# Results for point defects in crystals that contain selenium: outward shift of the neighbours, defect formation energy and maximum shift of a host atom

This table holds calculated outward shift of the neighbours, defect formation energy and maximum shift of a host atom for 14 point defects in crystals that contain selenium. The calculations used PET-OMat-S and were run in UPET.

| crystal | crystal structure | defect | mean outward shift of neighbours (Å) | defect formation energy (eV) | max. shift of a host atom (Å) |
|---|---|---|---|---|---|
| BiSb3Se6 | – | Bi-on-Sb antisite (site 1 of 3), sheet, cell of 20 atoms | 0.1 | −0.31 | 0.09 |
| ZnCd2TeSeS | Pmm2 | Zn-on-Cd antisite (site 1 of 4), cell of 24 atoms | −0.2 | −0.10 | 0.16 |
| Zn4CdSe5 | R3m | Cd-on-Zn antisite (site 2 of 4), cell of 30 atoms | 0.1 | 0.23 | 0.16 |
| Pb4TeSe2S | C2/m | Te-on-S antisite, cell of 32 atoms | 0.2 | 0.30 | 0.17 |
| CdCu2SnSe4 | I-42m | Cd-on-Sn antisite, cell of 32 atoms | 0.0 | 0.31 | 0.11 |
| WSeS | – | Se-on-S antisite, sheet, cell of 36 atoms | 0.0 | 0.37 | 0.05 |
| Cs2Ni3Se4 | Fmmm | Ni vacancy (site 2 of 2), cell of 35 atoms | 0.1 | 1.41 | 0.18 |
| NiSe | R3m | Se-on-Ni antisite, cell of 30 atoms | 0.1 | 1.53 | 0.25 |
| Ge4Te3Se | Cm | Te vacancy (site 2 of 2), cell of 23 atoms | −0.4 | 1.86 | 2.06 |
| Zn2Cd3HgSe6 | P3m1 | Zn vacancy (site 1 of 2), cell of 35 atoms | 0.0 | 2.77 | 0.29 |
| ZnCdSe2 | R3m | Cd vacancy, cell of 27 atoms | −0.2 | 3.00 | 0.31 |
| Cd2SeS | P3m1 | Cd vacancy (next to 3 S and 1 Se), cell of 35 atoms | −0.1 | 3.29 | 0.19 |
| ZnSe | wurtzite | Se vacancy, +2% biaxial strain in the (0001) plane, cell of 35 atoms | −0.1 | 3.40 | 0.91 |
| Zn6TeSe3S2 | Pm | S vacancy (site 2 of 2), cell of 23 atoms | 0.0 | 3.45 | 0.75 |

Crystals with a larger maximum shift of a host atom mostly have a higher defect formation energy as well. Against this trend, the Zn-on-Cd antisite in ZnCd2TeSeS has a defect formation energy of −0.10 eV, which is lower than the 0.37 eV of the Se-on-S antisite in WSeS, although its maximum shift of a host atom of 0.16 Å is larger than the 0.05 Å of the Se-on-S antisite in WSeS. The same kind of exception appears when I compare the Te vacancy in Ge4Te3Se with the Cd vacancy in Cd2SeS. The maximum shift of a host atom of the Te vacancy in Ge4Te3Se is 2.06 Å and that of the Cd vacancy in Cd2SeS is 0.19 Å, so the Te vacancy in Ge4Te3Se has the larger maximum shift of a host atom. Even so, the defect formation energy of the Te vacancy in Ge4Te3Se (1.86 eV) is lower than that of the Cd vacancy in Cd2SeS (3.29 eV). The maximum shift of a host atom is largest for the Te vacancy in Ge4Te3Se (2.06 Å) and smallest for the Se-on-S antisite in WSeS (0.05 Å).

The defects carry no charge, and each energy is for exchange of atoms with the pure elements.